Table of minimum direct gap, surface energy and ionisation energy for films with (110) faces

Here we give the minimum direct gap, surface energy and ionisation energy of 9 films with (110) faces. The values come from PBE calculations in CP2K.

| crystal | crystal structure | film | minimum direct gap (eV) | surface energy (J/m²) | ionisation energy (eV) |
|---|---|---|---|---|---|
| LiInTe2(110) | I-42d | 4.6 Å | 1.745 | 0.194 | 5.54 |
| BN(110) | zinc blende | 7.7 Å | 3.059 | 2.835 | 6.69 |
| CuCl(110) | zinc blende | 7.7 Å | 1.691 | -0.037 | 5.25 |
| GaAs(110) | zinc blende | 14.2 Å | 0.716 | 0.567 | 4.86 |
| InAs(110) | zinc blende | 6.5 Å | 0.844 | 0.478 | 4.91 |
| LaTaO4(110) | C2/m | 7.7 Å | 4.236 | 0.382 | 6.05 |
| AlAs(110) | zinc blende | 8.1 Å | 1.722 | 0.710 | 5.42 |
| ZrGeTe4(110) | Cmc2_1 | 3.8 Å | 1.191 | 0.341 | 4.98 |
| SnSiO4(110) | C222_1 | 5.3 Å | 2.686 | 0.424 | 8.44 |

Of all crystals here, LaTaO4(110) has the largest minimum direct gap. Its value is 4.236 eV. The smallest minimum direct gap belongs to GaAs(110), with 0.716 eV. The minimum direct gap and the ionisation energy tend to rise together. A larger minimum direct gap usually comes with a higher ionisation energy. Compare LaTaO4(110) and SnSiO4(110): minimum direct gap 4.236 eV and 2.686 eV, ionisation energy 6.05 eV and 8.44 eV. Here the crystal with the larger minimum direct gap has the lower ionisation energy, against the trend.